The mean nearest-neighbour distance and maximum zone-centre phonon frequency without LO shift in this table belong to 20 crystals of three elements and result from calculations with LDA in CP2K 2026.2.

```
crystal	mean nearest-neighbour distance (Å)	max. phonon at Γ, no LO shift (cm⁻¹)
Bi2Te2S (R-3m)	2.99	195.8
GaInTe2 (I4/mcm)	2.81	223.2
GaCuI4 (C2/m)	2.77	179.4
ZnPbTe2 (P-4m2)	2.74	167.1
Al2InSb3 (Imm2)	2.66	315.6
In2PBr (Pmn2_1)	2.63	289.7
Ge3SeS2 (I4/mmm)	2.63	196.9
Cd2TeS (P-4m2)	2.60	245.2
CaZn2As2 (P-3m1)	2.57	220.0
In3AsP2 (Imm2)	2.54	331.9
ZrSiGe2 (Pmm2)	2.53	355.1
Al2SbAs (P-4m2)	2.51	365.7
ZnCdSe2 (P3m1)	2.47	219.7
Al3Ni2Ag (P2/m)	2.43	361.2
Al3SbP2 (I-4m2)	2.42	420.4
Al4As3P (R3m)	2.40	440.4
Al4Se3S (P3m1)	2.40	473.2
InBAs2 (R3m)	2.21	630.3
Si6SnC (R3m)	2.14	579.4
ScTiN2 (P4/mmm)	2.14	625.7
```

In general, a larger mean nearest-neighbour distance goes with a lower maximum zone-centre phonon frequency without LO shift in this table. Al2InSb3 does not fit this tendency: its mean nearest-neighbour distance is larger than that of ZnCdSe2 (2.66 Å against 2.47 Å), yet its maximum zone-centre phonon frequency without LO shift is higher, 315.6 cm⁻¹ against 219.7 cm⁻¹. GaInTe2 likewise departs from the pattern when you set it beside Ge3SeS2. Its mean nearest-neighbour distance is larger (2.81 Å versus 2.63 Å), but its maximum zone-centre phonon frequency without LO shift is higher, with 223.2 cm⁻¹ against 196.9 cm⁻¹.